Computed minimum direct gap and effective electron mass of crystals that contain zirconium

Below are calculated minimum direct gap and effective electron mass for 7 crystals that contain zirconium. The calculations used mBJ and ran in VASP 6.6.1. A separate method, PBE, was used earlier to relax the crystal structures.

| crystal | structure | minimum direct gap (eV) | electron mass (mₑ) |
|---|---|---|---|
| Zr3Hf2O10 | R-3m | 4.952 | 1.4 |
| CaZrO3 | P4mm | 4.900 | 0.8 |
| ZrHfO4 | P4/mmm | 4.606 | 1.2 |
| Zr2HfSiO8 | Cmm2 | 3.955 | 1.2 |
| Mg4Zr2SiSnN8 | P1 | 3.777 | 0.6 |
| ZrTiGe2O6 | I4mm | 3.333 | 0.5 |
| Zr2HfSiO8 | Pmm2 | 3.045 | 0.5 |

The effective electron mass and the minimum direct gap tend to rise together. Where the effective electron mass is larger, the minimum direct gap is usually larger too. Zr2HfSiO8 (Cmm2) and CaZrO3 go against the trend. The effective electron mass is 1.2 mₑ for Zr2HfSiO8 (Cmm2) and 0.8 mₑ for CaZrO3. But the minimum direct gap is 3.955 eV for Zr2HfSiO8 (Cmm2) and 4.900 eV for CaZrO3, so it is smaller for Zr2HfSiO8 (Cmm2). Split the table in two. The 4 crystals that contain hafnium average 1.1 mₑ in effective electron mass, the rest 0.6 mₑ.